**Comparison of c-axis product of resistivity and mean free path, formation energy and c-axis Drude plasma energy across crystals of space group P4/nmm**

Listed below are the c-axis product of resistivity and mean free path, formation energy and c-axis Drude plasma energy of 9 crystals of space group P4/nmm. None of the values is taken from experiment: each was calculated with PBEsol, with the unnamed plane-wave code used for the runs.

| crystal | c-axis product of resistivity and mean free path (×10⁻¹⁶ Ω m²) | formation energy (eV/atom) | c-axis Drude plasma energy (eV) |
|---|---|---|---|
| VAu | 15.318 | -0.02 | 3.281 |
| MgAlSi | 16.768 | -0.04 | 5.208 |
| TiCuW | 16.827 | -0.14 | 3.610 |
| TaSiSb | 40.466 | -0.38 | 2.593 |
| TiTaSi | 22.323 | -0.55 | 2.803 |
| ZrAu | 16.646 | -0.58 | 4.136 |
| YTiGe | 38.874 | -0.76 | 1.706 |
| ZrTiSi | 20.139 | -0.84 | 2.830 |
| ZrTiN | 9.351 | -1.31 | 4.661 |

Of the crystals listed, VAu has the highest formation energy (-0.02 eV/atom), while ZrTiN has the lowest formation energy (-1.31 eV/atom). For the crystals listed here, the c-axis Drude plasma energy cannot be predicted from the formation energy in any clear way. A mean formation energy of -0.91 eV/atom is obtained for the 3 crystals that contain zirconium, and one of -0.32 eV/atom for the rest.